The table holds the formation energy and mean nearest-neighbour distance of 12 crystals that contain hafnium. All values are my own calculations with PBE, run in VASP.

```
crystal       structure  formation energy (eV/atom)  mean nearest-neighbour distance (Å)
ZrHf2TiO8         P-4m2                      -3.313                                 2.03
KScHf2O6           Pmm2                      -3.121                                 2.08
SrZrHfPbO6           Pm                      -2.936                                 2.16
Hf2NbWO8             P1                      -2.761                                 2.07
HfTi2MoO8          P422                      -2.742                                 1.95
Zr2HfN3            Pmmn                      -1.762                                 2.27
HfV3N4           P4/mmm                      -1.121                                 2.04
ZrHfSe4          I4_1/a                      -1.063                                 2.62
Hf4AlC3        P6_3/mmc                      -0.891                                 2.36
Hf3BC2           I4/mmm                      -0.803                                 2.30
HfCo2PdSi4           Pm                      -0.420                                 2.38
HfV2        cubic Laves                       0.031                                 2.73
```

As a rule, a higher formation energy goes with a larger mean nearest-neighbour distance in this table. Compare HfTi2MoO8 with KScHf2O6: the first has the higher formation energy (-2.742 eV/atom against -3.121 eV/atom) and still the smaller mean nearest-neighbour distance (1.95 Å against 2.08 Å).

HfV3N4 and SrZrHfPbO6 likewise break the pattern. Of the two, HfV3N4 has the higher formation energy, -1.121 eV/atom against -2.936 eV/atom for SrZrHfPbO6. Even so, the mean nearest-neighbour distance I obtained for HfV3N4, 2.04 Å, is smaller than the 2.16 Å of SrZrHfPbO6. The largest mean nearest-neighbour distance here belongs to HfV2, at 2.73 Å. At the other end is HfTi2MoO8, with 1.95 Å.